### Crystals that contain cobalt: maximum atomic spin moments

For 11 crystals that contain cobalt I have put together the maximum atomic spin moments below. None of these numbers are measured. They come from PBE calculations run in GPAW. The mean atomic mass is not a result of the calculations. It follows directly from the formula.

| crystal | structure | max. spin moment of an atom (μB) | mean atomic mass (u) |
|---|---|---|---|
| Co10B4TeC | I422 | 0.4 | 48 |
| FeCoSiGe | P2_1 | 0.8 | 54 |
| Ga2Co3Ag3 | Pmmm | 1.6 | 80 |
| CoSe2 | Pnnm | 0.5 | 72 |
| CoSnO3 | R3c | 2.5 | 45 |
| TaNbCo12Mo2 | P-6m2 | 0.4 | 73 |
| Co2Ni2SiGe | P-6m2 | 0.4 | 56 |
| Mn2CoAuP2 | Pmn2_1 | 3.4 | 71 |
| Co3Ir | Imm2 | 1.7 | 92 |
| CoNi2Pt | Pmmm | 1.9 | 93 |
| CrCo2WO8 | P2 | 1.8 | 40 |

With a mean atomic mass of 72 u, CoSe2 is very close to Mn2CoAuP2 at 71 u. Even so, the maximum atomic spin moment of CoSe2 is 0.5 μB, clearly apart from the 3.4 μB of Mn2CoAuP2. In this table the mean atomic mass and the maximum atomic spin moment show no clear relation to each other.